The following 14 antimony vacancies were calculated with PET-OMat-S in UPET, and the table reports their outward shift of the neighbours and maximum shift of a host atom.

| crystal | crystal structure | defect | mean outward shift of neighbours (Å) | max. shift of a host atom (Å) |
|---|---|---|---|---|
| PbSb2O6 | P-31m | Sb vacancy, cell of 26 atoms | 0.2 | 0.25 |
| YNiSb | half-Heusler | Sb vacancy, cell of 23 atoms | 0.1 | 0.13 |
| In4SbAs2P | Cmmm | Sb vacancy, cell of 31 atoms | 0.0 | 0.16 |
| Na3Sb | Cmcm | Sb vacancy, −1.2% biaxial strain in the (11-20) plane, cell of 31 atoms | 0.0 | 0.24 |
| B3Sb2P | P3m1 | Sb vacancy (site 1 of 2), +1% biaxial strain in the (0001) plane, cell of 53 atoms | 0.0 | 0.30 |
| Sb2Te2Se | – | Sb vacancy, sheet, cell of 34 atoms | 0.0 | 0.12 |
| GaInSb2 | P-4m2 | Sb vacancy, cell of 31 atoms | 0.0 | 0.70 |
| Ti3Sb | Pm-3n | Sb vacancy, cell of 31 atoms | 0.0 | 0.05 |
| AuSb2 | Pa-3 | Sb vacancy, cell of 23 atoms | -0.1 | 0.40 |
| In8Sb7P | Cm | Sb vacancy (site 5 of 7), cell of 31 atoms | -0.2 | 0.93 |
| SnSb2Te2S2 | R-3m | Sb vacancy, cell of 27 atoms | -0.2 | 0.45 |
| AlSb | wurtzite | Sb vacancy, +1% biaxial strain in the (0001) plane, cell of 35 atoms | -0.3 | 0.58 |
| Ga2InSb3 | Cm | Sb vacancy (site 3 of 6), cell of 23 atoms | -0.3 | 0.76 |
| Al3Sb2As | P3m1 | Sb vacancy (site 4 of 4), cell of 35 atoms | -0.4 | 0.42 |

Crystals with a larger outward shift of the neighbours tend to have a smaller maximum shift of a host atom, although the trend is not without exceptions. One departure concerns the Sb vacancy in PbSb2O6 and the Sb vacancy in Ti3Sb. The outward shift of the neighbours is 0.2 Å for the Sb vacancy in PbSb2O6 and 0.0 Å for the Sb vacancy in Ti3Sb, while the maximum shift of a host atom is 0.25 Å and 0.05 Å respectively, so the maximum shift of a host atom of the Sb vacancy in PbSb2O6 is larger despite the larger outward shift of the neighbours. Averaged over the 4 crystals that contain indium, the maximum shift of a host atom is 0.64 Å. The remaining crystals average 0.29 Å.